**Table of mean nearest-neighbour distance and density for a set of crystals of space group P4/mmm that contain oxygen**

This report covers 12 crystals of space group P4/mmm that contain oxygen. Their mean nearest-neighbour distance and density were obtained from PBE calculations carried out in VASP and are given in the following table. The mean atomic mass is included for reference. It is obtained from the formula and does not depend on the calculations.

```
crystal     mean nearest-neighbour distance (Å)  mean atomic mass (u)  density (g/cm³)
Ba3HfPb2O9                                2.308                  76.6              8.0
Ba2ScBiO6                                 2.272                  62.5              6.7
ScVPb2O6                                  2.105                  60.6              7.8
SrPdO2                                    2.206                  56.5              6.4
MgSn3O4                                   2.219                  55.6              5.2
Ba2TiSnO6                                 2.191                  53.7              6.5
SrRuO3                                    2.142                  47.3              6.3
Ba2VAlO6                                  2.097                  44.9              6.0
CoCuO2                                    2.046                  38.6              6.6
BaCaV2O6                                  2.079                  37.5              5.3
BaCaTi2O6                                 2.122                  36.9              4.9
Ca2TiNbO6                                 2.110                  31.7              4.2
```

On the whole, mean nearest-neighbour distance and mean atomic mass move in the same direction across the table, although individual crystals depart from this. This does not hold for Ba2TiSnO6 and ScVPb2O6. The mean nearest-neighbour distance is 2.191 Å for Ba2TiSnO6 and 2.105 Å for ScVPb2O6, while the mean atomic mass is 53.7 u and 60.6 u, so the mean atomic mass of Ba2TiSnO6 is lower. ScVPb2O6 and Ca2TiNbO6 show that a similar mean nearest-neighbour distance need not imply a similar mean atomic mass: their mean nearest-neighbour distances are 2.105 Å and 2.110 Å, their mean atomic masses 60.6 u and 31.7 u. It should be stated that calculations of this kind do not establish whether all of these crystals can be made, and some of them exist only on paper.